# Crystals that contain lanthanum: electronic permittivity and volume per atom

Here we look at 6 crystals that contain lanthanum. Their electronic permittivity and volume per atom were calculated with PBEsol in VASP 6.6.1 and are given in the table.

```
crystal    structure  electronic relative permittivity  volume per atom (Å³)
La2SnPbO6        R-3                              5.20                15.881
LaLuMgO4        I4mm                              4.62                12.291
KLaZr2O6       Fm-3m                              5.11                14.007
LaZn2SbO6        R-3                              4.11                13.480
KLaHf2O6       Fm-3m                              4.91                13.634
La2YAlO6        P3m1                              4.90                13.543
```

Crystals with a higher electronic permittivity mostly have a larger volume per atom as well. Not every pair fits. LaLuMgO4 has an electronic permittivity of 4.62 and LaZn2SbO6 one of 4.11, so the electronic permittivity of LaLuMgO4 is higher, but the volume per atom of LaLuMgO4 is smaller: 12.291 Å³, compared with 13.480 Å³ for LaZn2SbO6. The volume per atom spans from 12.291 Å³ for LaLuMgO4 to 15.881 Å³ for La2SnPbO6.